Point defects in crystals that contain silicon: outward shift of the neighbours, maximum shift of a host atom and defect formation energy

For 18 point defects in crystals that contain silicon we give the outward shift of the neighbours, maximum shift of a host atom and defect formation energy. All values were computed with PBEsol using VASP.

| crystal | crystal structure | defect | mean outward shift of neighbours (Å) | max. shift of a host atom (Å) | defect formation energy (eV) |
|---|---|---|---|---|---|
| Hf2SiSnO8 | Imm2 | Hf vacancy (site 2 of 2), cell of 23 atoms | 0.09 | 0.18 | 16.6 |
| SrSiN2 | P2_1/c | Sr vacancy, cell of 31 atoms | 0.12 | 0.33 | 5.7 |
| SiO2 | I-42d | O vacancy, cell of 23 atoms | −0.32 | 0.70 | 5.2 |
| Si3SnO8 | Cmmm | O vacancy (next to 2 Si and 1 Sn), cell of 23 atoms | −0.09 | 0.52 | 4.7 |
| CoNi2Si6 | I4/mmm | Si-on-Co antisite, cell of 36 atoms | 0.12 | 0.12 | 4.0 |
| Si2GeN4 | Imma | N vacancy (next to 2 Ge and 2 Si), cell of 27 atoms | 0.00 | 0.13 | 4.0 |
| W3MoSi7Ge | Pm | Si vacancy (site 2 of 7), cell of 23 atoms | −0.03 | 0.16 | 2.9 |
| Si3Ge3N8 | P-6 | Ge-on-Si antisite, cell of 28 atoms | 0.08 | 0.09 | 2.5 |
| Ru4Si3Ge | R3 | Ge-on-Ru antisite (next to 1 Ge, 6 Ru and 6 Si), cell of 32 atoms | 0.02 | 0.23 | 2.4 |
| PdPt3Si2 | Amm2 | Si-on-Pd antisite (site 1 of 2), cell of 36 atoms | 0.03 | 0.26 | 2.1 |
| SiGeSnN4 | Cc | N vacancy (site 2 of 4), cell of 27 atoms | −0.09 | 0.44 | 2.0 |
| TaSiC2 | P6_3mc | Si-on-C antisite (next to 3 Si and 1 Ta), cell of 32 atoms | 0.29 | 0.55 | 1.8 |
| SiSnC2 | P3m1 | Sn-on-Si antisite (site 1 of 2), cell of 32 atoms | 0.17 | 0.18 | 1.6 |
| ZrCo2Si2 | I4/mmm | Co vacancy, cell of 24 atoms | −0.25 | 0.25 | 1.6 |
| WSiC2 | P3m1 | Si-on-W antisite (site 1 of 2), cell of 32 atoms | −0.22 | 0.27 | −0.3 |
| SiC3 | R3m | C-on-Si antisite, −0.75% biaxial strain in the (0001) plane, cell of 28 atoms | −0.19 | 0.20 | −0.4 |
| Pt2Si3 | P6_3/mmc | Pt-on-Si antisite (4-fold site), cell of 30 atoms | 0.36 | 0.47 | −0.4 |
| Be4NiSi | F-43m | Ni-on-Be antisite, cell of 24 atoms | 0.04 | 0.11 | −1.6 |

At 16.6 eV, the defect formation energy of the Hf vacancy in Hf2SiSnO8 is the highest in the table. That of the Ni-on-Be antisite in Be4NiSi, −1.6 eV, is the lowest. In this table the defect formation energy and the maximum shift of a host atom show no clear relation. For the 3 crystals that contain oxygen, the mean defect formation energy is 8.8 eV. The remaining crystals give 1.9 eV.

We treat the defects as neutral. Their energies refer to exchange of atoms with the pure elements.